# Lattice parameter a, formation energy and maximum zone-centre phonon frequency without LO shift of crystals with the rock-salt structure

Using GPAW 26.7.0 and r2SCAN, the lattice parameter a, formation energy and maximum zone-centre phonon frequency without LO shift were calculated for 8 crystals with the rock-salt structure. The results are tabulated below.

```
crystal  a (Å)  formation energy (eV/atom)  max. phonon at Γ, no LO shift (cm⁻¹)
RbCl     6.593                      −2.228                                119.58
YTe      6.161                      −1.539                                169.61
LiI      6.030                      −1.494                                132.56
ScSb     5.883                      −1.145                                206.71
YSe      5.756                      −2.031                                206.92
NaCl     5.600                      −2.095                                181.57
YS       5.520                      −2.310                                291.25
ScAs     5.478                      −1.622                                231.89
```

There is a general tendency for the lattice parameter a to decrease as the maximum zone-centre phonon frequency without LO shift increases, with some departures from it. The trend does not hold for YTe and LiI. Although the maximum zone-centre phonon frequency without LO shift of YTe is higher (169.61 cm⁻¹ compared with 132.56 cm⁻¹), its lattice parameter a of 6.161 Å is larger than the 6.030 Å of LiI. Replacing one element by the next one down its group raises the lattice parameter a at each step: YS 5.520 Å, YSe 5.756 Å, YTe 6.161 Å.